For 10 crystals of space group P3m1, the table reports density, formation energy and volume per atom as obtained from calculations with PBE. These calculations were carried out in VASP 6.6.1. Mean atomic masses are fixed by the composition. They do not depend on the calculations.

| crystal | mean atomic mass (u) | density (g/cm³) | formation energy (eV/atom) | volume per atom (Å³) |
|---|---|---|---|---|
| Mg2Zn4SeS5 | 46 | 3.503 | -0.96 | 21.702 |
| Ga2SbP | 73 | 4.796 | -0.20 | 25.290 |
| AlGa2In3As6 | 80 | 4.989 | -0.28 | 26.636 |
| AlGa4InSb6 | 96 | 5.113 | -0.13 | 31.156 |
| Ge7Sn2C3 | 65 | 5.487 | 0.63 | 19.719 |
| ZrNbSiO6 | 34 | 5.688 | -2.40 | 9.998 |
| GaIn2SbN2 | 75 | 6.334 | 0.09 | 19.623 |
| AlGa4BiN6 | 50 | 6.449 | -0.31 | 12.850 |
| Nb5MoC3N3 | 53 | 8.137 | -0.69 | 10.859 |
| TaW3CN3 | 98 | 15.496 | -0.35 | 10.535 |

Where the density is higher, the volume per atom is usually smaller. A counterexample is found in AlGa4InSb6 and Mg2Zn4SeS5. With 5.113 g/cm³ against 3.503 g/cm³, AlGa4InSb6 has the higher density. With 31.156 Å³ against 21.702 Å³, its volume per atom is still larger than that of Mg2Zn4SeS5. Density equals mean atomic mass divided by volume per atom. For AlGa4InSb6 the mean atomic mass is 96 u, compared with 46 u for Mg2Zn4SeS5. This heavier mass outweighs the larger volume per atom of AlGa4InSb6. AlGa4InSb6 is therefore the denser crystal. The comparison of AlGa4BiN6 with ZrNbSiO6 gives a further counterexample. Although AlGa4BiN6 has a higher density than ZrNbSiO6 (6.449 g/cm³ against 5.688 g/cm³), its volume per atom is larger (12.850 Å³ against 9.998 Å³). The higher density of AlGa4BiN6 follows from the mass of its atoms. Their mean is 50 u, against 34 u for ZrNbSiO6. The larger volume per atom of AlGa4BiN6 does not offset this. The mean density is 9.707 g/cm³ over the 3 crystals that contain carbon. Over all other crystals it is 5.267 g/cm³. The density ranges from 3.503 g/cm³ for Mg2Zn4SeS5 to 15.496 g/cm³ for TaW3CN3.